Computed density and mean nearest-neighbour distance in crystals that contain iron

This table holds the density and mean nearest-neighbour distance of 10 crystals that contain iron. All values were computed in ABINIT 10.8.3 at the LDA level.

\begin{tabular}{lrr}
\hline
crystal & density (g/cm³) & mean nearest-neighbour distance (Å) \\
\hline
VAlFe2 (Heusler) & 7.2 & 2.417 \\
VGaFe2 (Heusler) & 8.8 & 2.419 \\
CaFe2As2 (I4/mmm) & 6.6 & 2.420 \\
NbFeAs (half-Heusler) & 8.5 & 2.422 \\
Ti2Fe (I4/mcm) & 6.0 & 2.460 \\
VCdFe2 (Heusler) & 9.3 & 2.520 \\
VInFe2 (Heusler) & 9.3 & 2.523 \\
NbFeSb (half-Heusler) & 9.0 & 2.532 \\
Sc2Fe (I4/mcm) & 4.7 & 2.629 \\
Zr2Fe (I4/mcm) & 7.6 & 2.649 \\
\hline
\end{tabular}

There is no clear connection here between the density and the mean nearest-neighbour distance. The mean nearest-neighbour distance ranges from 2.417 Å for VAlFe2 up to 2.649 Å for Zr2Fe.